**Results for crystals that contain calcium: Debye temperature, band gap, mean nearest-neighbour distance and elastic constant C13**

Calculations with PBE in the unnamed plane-wave code give the Debye temperature, band gap, mean nearest-neighbour distance and elastic constant C13 listed below for 11 crystals that contain calcium.

```
crystal              elastic Debye temperature (K)  band gap (eV)  mean nearest-neighbour distance (Å)  C13 (GPa)
CaBe3O4 (I-42m)                                693          4.878                                1.750     131.00
CaCdPF (P4/nmm)                                280          1.141                                2.549      35.33
CaCu5 (P6/mmm)                                 337          0.000                                2.581      66.09
CaMgNb2P4 (P4/mmm)                             474          0.000                                2.603      43.18
CaMgTi2P4 (P4/mmm)                             496          0.000                                2.610      36.86
Ca2CdHgS4 (P3m1)                               170          0.883                                2.616      32.71
BaCaNCl (R3m)                                  277          1.785                                2.686      25.67
BaCa4Si3 (P4/mmm)                              322          0.000                                2.991      20.85
CaLa2CdAg4 (P4/mmm)                            157          0.000                                3.191      44.61
CaAg (CsCl type)                               209          0.000                                3.220      23.21
Ca3Mg2 (P4/mbm)                                240          0.000                                3.342      20.90
```

- The table shows a tendency for the mean nearest-neighbour distance to be smaller in crystals whose elastic constant C13 is higher.
- An exception is found in CaLa2CdAg4 and CaCdPF: although the elastic constant C13 of CaLa2CdAg4 is higher (44.61 GPa against 35.33 GPa), its mean nearest-neighbour distance is larger than that of CaCdPF (3.191 Å against 2.549 Å).
- The tendency is also not followed by CaAg relative to BaCa4Si3. At 23.21 GPa, the elastic constant C13 of CaAg is higher than that of BaCa4Si3 (20.85 GPa), whereas the mean nearest-neighbour distance of CaAg, at 3.220 Å, is larger than that of BaCa4Si3, at 2.991 Å.
- Of all crystals listed, CaBe3O4 has the highest elastic constant C13 (131.00 GPa), while BaCa4Si3 has the lowest (20.85 GPa).